For 13 crystals of space group P3m1, the table gives the volume per atom and formation energy as calculated with rVV10 using the unnamed plane-wave code.

| crystal | volume per atom (Å³) | formation energy (eV/atom) |
|---|---|---|
| GeBiSb3Te7 | 33.5 | −0.14 |
| ScGe2SbSe5 | 25.1 | −0.64 |
| NbSnTeSe3 | 25.8 | −0.31 |
| Zr3Te2Se4 | 27.8 | −1.15 |
| GeBiSb3S7 | 24.8 | −0.39 |
| TaNbTeSe3 | 24.3 | −0.64 |
| AlB2As3 | 17.9 | 0.29 |
| AlB5PN5 | 10.2 | −0.52 |
| ScGeSnSbSe2S3 | 24.4 | −0.80 |
| Ge2BiSbTe5 | 32.4 | −0.13 |
| Ta2W2Te3Se2S3 | 22.9 | −0.50 |
| Ga2GeSb2Se7 | 25.2 | −0.30 |
| NbMoSe3S | 21.4 | −0.76 |

Of the crystals listed, AlB2As3 has the highest formation energy, at 0.29 eV/atom, and Zr3Te2Se4 the lowest, at −1.15 eV/atom. In this table, the formation energy and the volume per atom show no clear relation. Averaged over the 8 crystals that contain selenium, the formation energy is −0.64 eV/atom, against −0.18 eV/atom for the rest.